Crystals that contain calcium: formation energy, maximum atomic spin moment, volume per atom and band gap

The table lists the formation energy, maximum atomic spin moment, volume per atom and band gap of 8 crystals that contain calcium, which we calculate with PBEsol in VASP.

| crystal | structure | formation energy (eV/atom) | max. spin moment of an atom (μB) | volume per atom (Å³) | band gap (eV) |
|---|---|---|---|---|---|
| CaNdMg4 | F-43m | -0.086 | 3.293 | 27.35 | 0.000 |
| CaMg9FeCo | P-6m2 | 0.140 | 2.441 | 20.88 | 0.000 |
| Ca2RuBiO6 | Fm-3m | -1.685 | 1.976 | 14.19 | 0.000 |
| Ca2Fe2S2OF2 | I4/mmm | -2.057 | 2.733 | 13.89 | 0.000 |
| BaCaVO4 | I4mm | -2.816 | 0.743 | 13.17 | 0.000 |
| Ca2IrSnO6 | P4/mmm | -1.837 | 0.279 | 12.45 | 0.000 |
| Ca4TiRuO8 | Cmmm | -2.696 | 1.325 | 12.33 | 0.000 |
| Ca2FeCuO4 | P4/mmm | -1.975 | 2.568 | 11.53 | 0.000 |

A larger volume per atom tends to go with a higher formation energy in this set. An exception is BaCaVO4, whose volume per atom of 13.17 Å³ is larger than that of Ca2FeCuO4 (11.53 Å³), while its formation energy, -2.816 eV/atom, is lower than that of Ca2FeCuO4, -1.975 eV/atom. CaNdMg4 shows the largest volume per atom in the table (27.35 Å³), while Ca2FeCuO4 shows the smallest (11.53 Å³). As is usual for PBEsol, the calculated band gaps tend to fall below measured values. The calculations do not tell whether each of these crystals can actually be made. Some of them exist only on paper.